The distance to the site's neighbours and change in volume per atom below are computed values. We got them with GFN1-xTB in tblite, for 10 hafnium-doped crystals.

```
crystal	crystal structure	defect	mean distance to neighbours (Å)	change in volume (%)
Ti2CN	R-3m	Hf-doped, cell of 28 atoms	2.197	1.040
TiN	rock salt	Hf-doped, cell of 32 atoms	2.141	0.246
Ti8C5	R-3m	Hf-doped, cell of 26 atoms	2.307	1.337
Ti	hcp	Hf-doped, cell of 36 atoms	2.999	0.811
InAs	zinc blende	Hf-doped, cell of 54 atoms	2.505	-0.243
Nb	bcc	Hf-doped, cell of 32 atoms	3.016	1.147
W	bcc	Hf-doped, cell of 32 atoms	2.895	1.337
TiS2	Fd-3m	Hf-doped, cell of 48 atoms	2.491	1.347
TiSi3C4	P-4m2	Hf-doped, cell of 32 atoms	2.190	2.381
TiC	rock salt	Hf-doped, cell of 32 atoms	2.243	1.326
```

Sort by the distance to the site's neighbours and look at the change in volume per atom. It jumps around. No clear relation. For the change in volume per atom, the two ends are Hf-doped TiSi3C4 at 2.381 % and Hf-doped InAs at −0.243 %. Hf-doped InAs and Hf-doped TiS2 have nearly equal distances to the site's neighbours, 2.505 Å and 2.491 Å. Their changes in volume per atom differ clearly, −0.243 % and 1.347 %. Split the table. The 4 crystals that contain carbon have a mean change in volume per atom of 1.521 %. The others have 0.774 %.